This table brings together the volume per atom, density of states near the Fermi level and band gap of 7 crystals that contain gallium. The numbers come from calculations with rVV10 in Quantum ESPRESSO.

```
crystal            volume per atom (Å³)  DOS within 0.2 eV of the Fermi level (states/eV per atom)  band gap (eV)
Nb2GaC (P6_3/mmc)                14.812                                                        0.5            0.0
NbGaN2 (P3m1)                    13.043                                                        0.4            0.0
Ta2GaC (P6_3/mmc)                14.575                                                        0.4            0.0
ScGaGe2Te5 (P3m1)                29.499                                                        0.4            0.0
KMg2Ga (F-43m)                   26.617                                                        0.6            0.0
GaRu (CsCl type)                 14.096                                                        1.0            0.0
GaMo2C (P6_3/mmc)                13.656                                                        0.6            0.0
```

ScGaGe2Te5 stands out with the largest volume per atom in the table (29.499 Å³), and NbGaN2 has the smallest volume per atom (13.043 Å³). We see no clear connection between the volume per atom and the density of states near the Fermi level across these crystals. Of all the crystals, 3 contain carbon. Their mean volume per atom is 14.348 Å³, against 20.814 Å³ for the remaining ones.